# Results for crystals of two elements: maximum atomic spin moment and band gap

Here you find 8 crystals of two elements, each with its maximum atomic spin moment and band gap. These numbers come from HSE06 calculations run in VASP. All calculations start from structures relaxed beforehand with PBE+D3(BJ).

| crystal | structure | max. spin moment of an atom (μB) | band gap (eV) |
|---|---|---|---|
| CrBr2 | C2/m | 3.80 | 2.598 |
| VCl2 | C2/m | 2.62 | 4.134 |
| CuCl2 | C2/m | 0.62 | 2.291 |
| VF4 | Cmmm | 1.01 | 4.010 |
| VSe2 | CdI2 type | 1.49 | 0.000 |
| CrI2 | P2_1 | 3.80 | 2.045 |
| CrBr2 | CdI2 type | 3.86 | 0.000 |
| VTe2 | CdI2 type | 1.81 | 0.000 |

There is no clear connection between the band gap and the maximum atomic spin moment of these crystals. Averaged over the 3 crystals that contain chromium, the maximum atomic spin moment is 3.82 μB. For the remaining crystals the mean is 1.51 μB.